The maximum shift of a host atom and defect formation energy of boron interstitials

In this example, UPET and PET-OMat-S were used to calculate the maximum shift of a host atom and defect formation energy for 13 boron interstitials, and the results are collected in the table below.

| crystal | crystal structure | defect | max. shift of a host atom (Å) | defect formation energy (eV) |
|---|---|---|---|---|
| ZrB2 | P6/mmm | B interstitial, cell of 25 atoms | 0.7 | 7.13 |
| BP | zinc blende | B interstitial, cell of 55 atoms | 0.7 | 5.28 |
| VBC | P-6m2 | B interstitial, cell of 37 atoms | 0.7 | 2.86 |
| Sb | R-3m | B interstitial, cell of 33 atoms | 0.7 | 2.81 |
| Hf3TiC4 | R-3m | B interstitial, cell of 33 atoms | 0.4 | 2.65 |
| AlBN2 | Cm | B interstitial, cell of 33 atoms | 1.3 | 2.48 |
| NaGa4 | I4/mmm | B interstitial, cell of 26 atoms | 0.5 | 2.25 |
| CoPdTe4 | P2/m | B interstitial, −1.6% biaxial strain in the (001) plane, cell of 25 atoms | 1.8 | 2.07 |
| TiSi | Pnma | B interstitial, cell of 33 atoms | 0.2 | 1.19 |
| Zn2Pt | antifluorite | B interstitial, cell of 25 atoms | 2.6 | 0.58 |
| NiCu | R-3m | B interstitial, cell of 33 atoms | 0.2 | 0.52 |
| WMoN2 | P3m1 | B interstitial, cell of 37 atoms | 1.2 | 0.12 |
| Ti | fcc | B interstitial, cell of 28 atoms | 0.1 | -0.42 |

Looking down the column, the B interstitial in ZrB2 has the highest defect formation energy in the table (7.13 eV), while the B interstitial in Ti has the lowest (-0.42 eV). Within this table, knowing the maximum shift of a host atom of a crystal does not help to predict its defect formation energy in any clear way. If we average separately, the 4 crystals that contain boron reach a mean defect formation energy of 4.44 eV, and the rest reach 1.31 eV. A note on the defects: they are neutral, and their energies are for atoms exchanged with the pure elements.